## Computed band gaps for crystals of space group Pmm2 that contain oxygen

For 13 crystals of space group Pmm2 that contain oxygen, we calculated the band gaps with r2SCAN, using the unnamed code, and the results are collected in the table below. The calculations start from structures that had already been relaxed with PBEsol. The mean atomic mass in the table is not a calculated result, but follows directly from the chemical formula.

\begin{tabular}{lrr}
\hline
crystal & band gap (eV) & mean atomic mass (u) \\
\hline
Ti4TeO7 & 0.163 & 35.92 \\
ZrSiGe2O6 & 2.052 & 36.06 \\
ZrTiGe2O6 & 1.839 & 38.03 \\
ZrHfTi2O8 & 2.456 & 41.12 \\
Zr4SO7 & 2.079 & 42.41 \\
Ba2VAlO6 & 0.696 & 44.86 \\
Hf2TiVO8 & 0.000 & 48.65 \\
HfTi2WO8 & 0.000 & 48.84 \\
ZrHf3O8 & 4.998 & 62.89 \\
ZrTi2Pb3O9 & 2.424 & 63.50 \\
Hf3SnO8 & 3.433 & 65.18 \\
HfTa3Se5O3 & 0.000 & 97.02 \\
HfTa3Se7O & 0.000 & 107.51 \\
\hline
\end{tabular}

With an almost equal mean atomic mass, 62.89 u for ZrHf3O8 and 63.50 u for ZrTi2Pb3O9, the two crystals still differ clearly in their band gap: 4.998 eV against 2.424 eV. The data give no clear sign that the band gap depends on the mean atomic mass in this set. Averaged over the 6 crystals that contain zirconium, the band gap is 2.641 eV, compared with 0.613 eV for the remaining ones.